I run PBE calculations in CP2K for 16 crystals that contain scandium, and the table shows the resulting maximum zone-centre phonon frequency without LO shift and band gap.

```
crystal	structure	max. phonon at Γ, no LO shift (cm⁻¹)	band gap (eV)
ScAlCu2O4	P-3m1	733.51	1.65
Sc2CdO4	spinel	611.65	2.74
ScNbC2	P4/mmm	604.14	0.00
Li2ScInO4	I-4m2	563.37	2.74
YScGaN3	Imm2	561.94	0.98
YSc2InN4	I4/mmm	525.02	0.69
Sc3NbN4	Pm-3m	523.27	0.00
NaScF4	R-3m	471.30	6.09
Ca2Sc2As2C	P-6m2	361.76	0.00
ScCu2PS2	I4/mmm	325.51	0.00
ScTaMo2	P2/m	262.81	0.00
ScTe	NiAs type	218.18	0.00
ScCuTe2	R-3m	213.98	0.00
Sc2PBr	P4/mmm	195.23	0.00
ScHgGe	half-Heusler	179.83	0.00
ScAg	CsCl type	158.31	0.00
```

As a rule, though not a strict one, a crystal with a higher maximum zone-centre phonon frequency without LO shift also has a larger band gap. Against this tendency, ScNbC2 has a higher maximum zone-centre phonon frequency without LO shift than NaScF4 (604.14 cm⁻¹ against 471.30 cm⁻¹) and yet a smaller band gap (0.00 eV against 6.09 eV). Compare Sc2CdO4 and ScNbC2. Their maximum zone-centre phonon frequency without LO shift is nearly equal, 611.65 cm⁻¹ against 604.14 cm⁻¹, yet the band gap is 2.74 eV for the one and 0.00 eV for the other. The calculations do not tell us whether every one of these crystals can be made, and some are known only on paper.